Here are 10 crystals that contain silver, each with its band gap and effective electron mass. None of these numbers is measured. They come from PBE calculations that I ran in GPAW.

| crystal | band gap (eV) | electron mass (mₑ) |
|---|---|---|
| ZnAg2SiSe4 (P1) | 0.49 | 0.1 |
| InAgPCl (P3m1) | 0.82 | 0.1 |
| K8Ag2Au2Bi3Sb (Cm) | 0.95 | 0.2 |
| Ag3BrCl2 (P-6m2) | 0.71 | 0.2 |
| NaAgIBr (R3m) | 1.93 | 0.2 |
| Cs5AgSeS2 (Cm) | 0.85 | 0.3 |
| Ag3BiSe3 (R3c) | 0.61 | 0.4 |
| In2Ag4BrCl5 (P3m1) | 1.46 | 0.4 |
| Ag2SnPbSe4 (I-4) | 0.49 | 0.4 |
| Ag2GePbSe4 (I-4) | 0.51 | 0.5 |

The 3 crystals that contain bromine have a mean band gap of 1.37 eV, the others one of 0.67 eV. There is no obvious pattern connecting the band gap with the effective electron mass in this set.